Lattice parameter a and lattice parameter b of crystals of space group Cmmm

This table gives lattice parameter a and lattice parameter b for 10 crystals of space group Cmmm, all values calculated with BLYP in VASP.

```
crystal,a (Å),b (Å)
HfGeO4,6.64,6.77
Zr3NbC4,6.66,9.40
ZrNb3C4,6.50,9.18
Zr3TaC4,6.65,9.39
HfMo2N,4.54,8.41
ZrHf3C4,6.67,9.43
HfW2N,4.64,8.34
Zr3VC4,6.56,9.25
ZrTa3C4,6.48,9.17
ZrTi3C4,6.35,8.97
```

A larger lattice parameter a tends to go with a larger lattice parameter b. Although the lattice parameter a of HfGeO4 is larger than that of ZrTa3C4 (6.64 Å against 6.48 Å), its lattice parameter b is smaller (6.77 Å against 9.17 Å). The lattice parameter a of HfGeO4 (6.64 Å) is close to that of Zr3VC4 (6.56 Å), while the lattice parameter b is 6.77 Å and 9.25 Å respectively.